The mean nearest-neighbour distance, band gap and ionisation energy below were calculated for 13 films that contain gallium with LDA, using VASP.

```
crystal          crystal structure                     film  mean nearest-neighbour distance (Å)  band gap (eV)  ionisation energy (eV)
GaIn2P3(100)                  Imm2                    4.0 Å                               2.3450            1.6                    5.57
LiGaO2(11-20)                 R-3m                    7.2 Å                               1.9105            2.5                    6.08
GaInBiAs(11-20)               P3m1                    6.5 Å                               2.5358            0.4                    4.92
Al3GaSbAs3(010)                 Cm                    8.1 Å                               2.4477            0.9                    5.30
GaAs(10-10)               wurtzite                   10.3 Å                               2.3969            1.0                    5.06
Ga2InSb3(100)                I-4m2                    8.7 Å                               2.6524            0.4                    4.66
AlGa3O6(100)                     –  12 Å, Al at the surface                               1.8408            2.7                    6.99
GaSb(110)                        –   9 Å, Sb at the surface                               2.6128            0.4                    4.69
GaInAsN(11-20)                P3m1                    3.5 Å                               2.0538            1.2                    5.34
GaInAsP(11-20)                 R3m                    8.1 Å                               2.4084            1.1                    5.29
AlGaSbAs(11-20)                R3m                    4.1 Å                               2.4396            1.4                    5.36
GaAlN2(11-20)                 P3m1                    7.8 Å                               1.8504            2.2                    5.92
Ga3InO6(100)                     –  12 Å, In at the surface                               1.8630            2.2                    6.98
```

Crystals with a larger band gap mostly have a higher ionisation energy as well. Compare LiGaO2(11-20) and Ga3InO6(100): the band gap of LiGaO2(11-20) is larger (2.5 eV against 2.2 eV), but its ionisation energy is lower (6.08 eV against 6.98 eV).